**Elastic constant C11, bulk modulus and refractive index for a set of crystals that contain hydrogen: calculated values**

The following table contains 8 crystals that contain hydrogen. For each, the elastic constant C11, bulk modulus and refractive index were computed with PBEsol in VASP 6.6.1.

```
crystal,structure,C11 (GPa),bulk modulus (GPa),long-wavelength refractive index
CaMgFeH6,F-43m,154.20,71.7,2.3
CsTiTlH6,P3m1,41.13,17.8,2.9
YHF2,P4/mmm,218.77,60.4,1.5
Zn2FeH6,Fm-3m,159.32,109.2,2.9
KH,rock salt,32.21,14.8,1.7
KHF2,I4/mcm,52.28,29.2,1.4
Na2GaH4ClO4,P4/nmm,50.84,33.1,1.6
Na2HCl,R-3m,40.34,23.4,1.7
```

In this table, the refractive index shows no clear dependence on the elastic constant C11. With an elastic constant C11 of 41.13 GPa, CsTiTlH6 is close to Na2HCl (40.34 GPa). Their refractive indices, however, are clearly different: 2.9 for CsTiTlH6 and 1.7 for Na2HCl.

It should be borne in mind that these calculations do not show whether every crystal listed can be made. Some are known only as hypothetical structures.